### Calculated band gap and effective electron mass for crystals of three elements

For 9 crystals of three elements, we calculated the band gap and effective electron mass with PBE+D3(BJ) in ABINIT 10.8.3, and the results are gathered in the table below. We take the crystal structures as relaxed earlier with PBEsol.

```
crystal   structure  band gap (eV)  electron mass (mₑ)
MgGeN2         P3m1          0.327                0.13
Cd4TeS3       P-43m          0.738                0.10
MgCd2Se3      I-4m2          1.194                0.11
MgCd2Te3      I-4m2          1.265                0.11
Al2GaN3        P3m1          2.981                0.25
SnSiO4         P6_3          3.065                0.59
LaIO         P4/nmm          3.271                0.78
LaClO        P4/nmm          4.041                0.76
SiGeO4         P6_3          4.383                0.55
```

- SiGeO4 has the largest band gap of the table, 4.383 eV. At the other end is MgGeN2, with 0.327 eV.
- There is a general tendency for the band gap to be larger in crystals whose effective electron mass is larger.
- An exception appears with LaIO and SiGeO4. The band gap of LaIO is smaller (3.271 eV, against 4.383 eV for SiGeO4), even though LaIO has the larger effective electron mass (0.78 mₑ, against 0.55 mₑ).
- The mean band gap is 3.690 eV among the 4 crystals that contain oxygen and 1.301 eV among the rest.